### Distance to the site's neighbours and change in volume per atom of bismuth-doped crystals

We calculated the distance to the site's neighbours and change in volume per atom of 9 bismuth-doped crystals with r2SCAN, using VASP 6.6.1. The results are collected in the table.

| crystal | crystal structure | defect | mean distance to neighbours (Å) | change in volume (%) |
|---|---|---|---|---|
| Pd3Sn | Cu3Au type | Bi-doped, cell of 32 atoms | 2.88 | 0.75 |
| HgSe | zinc blende | Bi-doped, cell of 32 atoms | 2.80 | 1.57 |
| SnSeS | I4_1md | Bi-doped, cell of 24 atoms | 2.81 | 1.77 |
| Si5Ge7 | Cm | Bi-doped, cell of 36 atoms | 2.66 | 2.20 |
| PtS | P4_2/mmc | Bi-doped, cell of 32 atoms | 2.68 | 3.33 |
| Cd2HgSeS2 | P3m1 | Bi-doped, cell of 24 atoms | 2.76 | 3.56 |
| HfTiCN | I-4m2 | Bi-doped, cell of 32 atoms | 2.40 | 3.73 |
| WN | P6_3mc | Bi-doped, cell of 32 atoms | 2.43 | 3.87 |
| MgZnO2 | R-3m | Bi-doped, cell of 32 atoms | 2.34 | 6.56 |

There was a general trend in the table for the change in volume per atom to be smaller when the distance to the site's neighbours was larger. An exception to this was found in Bi-doped Cd2HgSeS2 compared with Bi-doped Si5Ge7: 2.76 Å against 2.66 Å for the distance to the site's neighbours, which is larger for Bi-doped Cd2HgSeS2, but 3.56 % against 2.20 % for the change in volume per atom, which is larger for Bi-doped Cd2HgSeS2. Bi-doped MgZnO2 came out with the largest change in volume per atom, 6.56 %, while Bi-doped Pd3Sn had the smallest change in volume per atom, 0.75 %.